Listed here are 12 crystals that contain tantalum together with their Young's moduli. The calculations used PBEsol as implemented in the unnamed code. Only the mean atomic mass is not calculated. It is fixed by the formula.

| crystal | structure | Young's modulus (GPa) | mean atomic mass (u) |
|---|---|---|---|
| TiTa2NbN4 | Pmm2 | 536.8 | 69.84 |
| TaSi2 | P6/mmm | 133.8 | 79.04 |
| Ta2NbWO8 | Imm2 | 272.3 | 63.89 |
| Sr2TiTaNi2As4 | C222 | 80.3 | 82.11 |
| TaAlIr2 | P4/mmm | 366.5 | 148.09 |
| Sc2TaNbRu4 | P4/nmm | 270.6 | 96.01 |
| ZrTa3C4 | Pm-3m | 549.8 | 85.26 |
| TaAl3 | I4/mmm | 260.5 | 65.47 |
| TaMo2N3 | R32 | 511.1 | 69.15 |
| HfTa2Nb2C5 | Imm2 | 541.7 | 78.63 |
| TaW2Mo2C5 | P-6m2 | 595.6 | 80.06 |
| TaW7 | P-4m2 | 345.1 | 183.48 |

Of all entries, TaW2Mo2C5 has the highest Young's modulus (595.6 GPa) and Sr2TiTaNi2As4 the lowest (80.3 GPa). Across these crystals, knowing the mean atomic mass says little about the Young's modulus. Similar mean atomic masses (79.04 u for TaSi2, 80.06 u for TaW2Mo2C5) do not bring similar Young's moduli here: 133.8 GPa against 595.6 GPa. Calculations of this kind do not show whether all of these crystals can be made, and some exist only on paper.